### Crystals that contain antimony: volume per atom and density

This table holds volume per atom and density of 17 crystals that contain antimony. Each value is a PBEsol result from SIESTA.

\begin{tabular}{lrr}
\hline
crystal & volume per atom (Å³) & density (g/cm³) \\
\hline
Li3Sb (Fm-3m) & 17.26 & 3.43 \\
Al2SbP (P3m1) & 24.93 & 3.44 \\
Na2Sb2S3O3 (R3) & 18.46 & 3.90 \\
K2CuSbBr6 (Fm-3m) & 31.38 & 3.93 \\
AlInSbP (P3m1) & 27.62 & 4.43 \\
Al2In2SbAs3 (R3m) & 27.37 & 4.78 \\
Sr3SbN (Pm-3m) & 27.11 & 4.88 \\
TiZnSb2 (R3m) & 29.35 & 5.05 \\
RbBa4Sb3O (I4/mcm) & 36.03 & 5.20 \\
AlIn2Sb3 (Imm2) & 32.95 & 5.22 \\
In2SbP (R3m) & 30.35 & 5.23 \\
Ga5Sb2As3 (R3m) & 25.62 & 5.30 \\
AlIn5Sb4N2 (P3m1) & 27.13 & 5.69 \\
La2SbO2 (I4/mmm) & 22.45 & 6.38 \\
InBSb2 (C222) & 22.38 & 6.85 \\
Ba2LuSbO6 (Fm-3m) & 14.64 & 7.57 \\
Au6SbAsO8 (P23) & 14.34 & 10.91 \\
\hline
\end{tabular}

No clear link between density and volume per atom appears here. Density comes from mean atomic mass over volume per atom. Taking u and Å³, the factor 1.6605 converts the result to g/cm³. 36.03 Å³ for RbBa4Sb3O is the largest volume per atom listed. The smallest is 14.34 Å³, for Au6SbAsO8. Compare RbBa4Sb3O (density 5.20 g/cm³, volume per atom 36.03 Å³) with Ga5Sb2As3 (density 5.30 g/cm³, volume per atom 25.62 Å³). Close in the first, clearly apart in the second.